# Crystals that contain zinc and their density and volume per atom

For 7 crystals that contain zinc, we calculated the density and volume per atom with PET-OMat-S+D3(BJ), running UPET. Here is what came out. The mean atomic mass in the table follows from the formula alone, so no calculation was needed for it.

```
crystal,density (g/cm³),volume per atom (Å³),mean atomic mass (u)
Zn2BeHgTe4 (Pmm2),6.298,28.04,106.35
Nb2ZnCdS7 (C2),3.776,23.51,53.46
LiZnAs (half-Heusler),4.869,16.74,49.08
ZnSnN2 (F-43m),6.424,13.71,53.03
Zn2CdO3 (Cmc2_1),5.989,13.46,48.53
Sr2ZnWO6 (Fm-3m),6.723,12.86,52.05
Zn2As2O7 (C2/m),4.864,12.18,35.69
```

Of the crystals in the table, Zn2BeHgTe4 has the largest volume per atom, at 28.04 Å³, and Zn2As2O7 the smallest, at 12.18 Å³. As a rough rule here, the larger the volume per atom, the higher the mean atomic mass. LiZnAs and ZnSnN2 go against this. The volume per atom of LiZnAs is larger (16.74 Å³ versus 13.71 Å³), but its mean atomic mass, 49.08 u, is lower than the 53.03 u of ZnSnN2. For the 3 crystals that contain oxygen, the volume per atom comes to 12.83 Å³ on average, against 20.50 Å³ for the remaining ones.